Here I collect 12 crystals that contain cadmium and give their mean nearest-neighbour distance and density, each calculated with PET-MAD-S 1.6 using UPET 0.3.1.

```
crystal              mean nearest-neighbour distance (Å)  density (g/cm³)
MgCdS2 (Cm)                                       2.4717              3.5
Rb2CdPbCl6 (P4/mmm)                               2.8571              3.6
CdCuS2 (P3m1)                                     2.3535              4.7
Cd2AsBr (P3m1)                                    2.6292              5.0
Sr3CdSiGe4 (Cm)                                   2.7754              5.1
Cd6Se5S (P3m1)                                    2.6245              5.4
Cs2CdPbF6 (Fm-3m)                                 2.4566              5.8
Cd2Bi2O7 (C2/m)                                   2.0527              6.9
Cd2Hg4Te3S3 (P3m1)                                2.6648              6.9
Cd4SiGeO8 (P2/m)                                  1.9751              7.2
InCd2 (I4/mmm)                                    2.8220              7.9
Ga2Cd3Pt3 (Pmm2)                                  2.7080             12.5
```

As far as this table goes, the density does not follow the mean nearest-neighbour distance in any recognisable way. Calculations of this kind do not show whether all of these crystals can be made, and some of them exist only on paper.